The volume per atom and minimum direct gap given below for 11 crystals that contain magnesium were obtained from HSE06 calculations performed with VASP 6.6.1. Unlike the other columns, the mean atomic mass is obtained from the formula alone and not from the calculations.

```
crystal,structure,mean atomic mass (u),volume per atom (Å³),minimum direct gap (eV)
MgHfN2,I4_1/amd,58,11.02,1.80
NaMg2AlSe4,I-42m,52,26.38,3.57
MgSnPbSe3,P3m1,98,25.72,0.66
Mg2GeO4,I-42d,26,12.12,5.17
MgZn3Se2S2,R3m,55,22.21,2.67
MgSiO3,R-3,20,8.73,8.31
MgHgSn2As4,I-4,95,27.95,0.43
MgTe,wurtzite,76,33.68,3.31
MgZnSe2,Pmc2_1,62,24.73,2.94
Mg4ZnSnO6,P-3m1,31,10.35,1.46
Mg3CdTe4,P-43m,87,34.07,2.69
```

As a rule, though not in every case, the mean atomic mass is lower for crystals whose minimum direct gap is larger. MgTe and Mg4ZnSnO6 depart from this trend: MgTe has the larger minimum direct gap (3.31 eV against 1.46 eV), yet its mean atomic mass is higher (76 u against 31 u). Averaged over the 3 crystals that contain tin, the minimum direct gap is 0.85 eV. For the other crystals the average is 3.81 eV. A similar minimum direct gap does not imply a similar mean atomic mass: MgZn3Se2S2 and Mg3CdTe4 have a minimum direct gap of 2.67 eV and 2.69 eV respectively, whereas their mean atomic masses are 55 u and 87 u.